**Results for crystals of the CsCl type: phonon-limited resistivity at 300 K and longitudinal speed of sound**

The following table holds 7 crystals of the CsCl type together with their phonon-limited resistivity at 300 K and longitudinal speed of sound, all calculated by me with r2SCAN in the unnamed plane-wave code.

```
crystal  resistivity from phonons at 300 K (μΩ cm)  longitudinal speed of sound (km/s)
AlCo                                             3                                7.71
AlIr                                             3                                5.41
ScAg                                            19                                4.58
ScRu                                             7                                5.52
SrCd                                            19                                3.13
LuAu                                            18                                3.37
AlRh                                             4                                6.60
```

In the series AlCo 3 μΩ cm, AlRh 4 μΩ cm, AlIr 3 μΩ cm, one element moves down its group, but the phonon-limited resistivity at 300 K does not change in one direction. In most cases, the crystal with the higher longitudinal speed of sound has the lower phonon-limited resistivity at 300 K. I note an exception in AlRh and AlIr: AlRh has the higher longitudinal speed of sound (6.60 km/s, against 5.41 km/s for AlIr), while its phonon-limited resistivity at 300 K of 4 μΩ cm is higher than the 3 μΩ cm of AlIr. Split into two groups, the table gives a mean phonon-limited resistivity at 300 K of 3 μΩ cm for the 3 crystals that contain aluminium and 16 μΩ cm for all others.